## A table of work function and density of states near the Fermi level for films that contain niobium

We calculated the work function and density of states near the Fermi level of 10 films that contain niobium with optB88-vdW. The calculations used SIESTA. The table gives the results. We used structures relaxed with PBEsol.

| crystal | crystal structure | film | work function (eV) | DOS within 0.2 eV of the Fermi level (states/eV per atom) |
|---|---|---|---|---|
| HfNbN2(001) | Pmmn | 15.8 Å | 3.186 | 0.3 |
| NbWSi3Ge(010) | Amm2 | 9.2 Å | 4.221 | 0.6 |
| TiNbRu2(110) | Heusler | 6.6 Å | 4.345 | 0.7 |
| Ta2NbGe6(001) | C222 | 20.3 Å | 4.369 | 0.6 |
| NbNiSi(110) | half-Heusler | 9.9 Å | 4.429 | 0.5 |
| TaNbAsP(010) | Imm2 | 10.2 Å | 4.509 | 0.5 |
| Ta2NbN3(10-10) | P-62m | 13.5 Å | 4.633 | 0.4 |
| Nb2Te3(100) | C2/m | 6.2 Å | 4.651 | 0.5 |
| NbRuO4(100) | Cmmm | 13.0 Å | 5.121 | 0.7 |
| NbWO4(010) | Cmmm | 7.0 Å | 5.399 | 0.5 |

The work function is largest for NbWO4(010), at 5.399 eV, and smallest for HfNbN2(001), at 3.186 eV. Work function and density of states near the Fermi level vary without a clear pattern across the table. TiNbRu2(110) and NbNiSi(110) have nearly the same work function, 4.345 eV and 4.429 eV. Their densities of states near the Fermi level differ clearly: 0.7 states/eV per atom and 0.5 states/eV per atom.